# On the density and mean nearest-neighbour distance of crystals with the bcc structure

For 10 crystals with the bcc structure, density and mean nearest-neighbour distance were calculated with PBE+D3 in CP2K 2026.2 and are tabulated below.

```
crystal  density (g/cm³)  mean nearest-neighbour distance (Å)
Au                 18.77                               2.8285
Sb                  7.45                               3.2784
Sn                  7.16                               3.2948
In                  7.04                               3.2774
As                  6.66                               2.8954
La                  6.27                               3.6297
Ga                  6.17                               2.8995
Mg                  1.76                               3.1026
Ca                  1.51                               3.8583
Li                  0.60                               2.9169
```

Here the mean nearest-neighbour distance and the density are not clearly related. With 3.8583 Å, Ca tops the table in mean nearest-neighbour distance. At the bottom is Au, with 2.8285 Å.